Point defects in crystals that contain silicon: calculated change in volume per atom and distance to the site's neighbours

Calculations with UPET 0.3.1 at the PET-MAD-S 1.6 level supply the change in volume per atom and distance to the site's neighbours of the 6 point defects in crystals that contain silicon assembled in the table.

| crystal | crystal structure | defect | change in volume (%) | mean distance to neighbours (Å) |
|---|---|---|---|---|
| Si2C | C2/m | 4.17% As | 0.78 | 2.057 |
| Zr2Mo2SiC3 | P6_3mc | 8.33% Sc | -0.09 | 2.329 |
| BaNaLi4Si2 | Pmm2 | 25% Ga | -1.81 | 2.642 |
| PtSi | Pnma | 12.5% Al | 0.19 | 2.644 |
| Zr3HfSi4S4 | I4mm | 12.5% As | 0.53 | 2.696 |
| TiSi | Cmmm | Nb-doped, cell of 32 atoms | 0.50 | 2.785 |

The distances to the site's neighbours do not follow the changes in volume per atom in any recognisable way across these crystals. At one end of the range of changes in volume per atom stands Si2C with 4.17% As with 0.78 %, at the other BaNaLi4Si2 with 25% Ga with -1.81 %.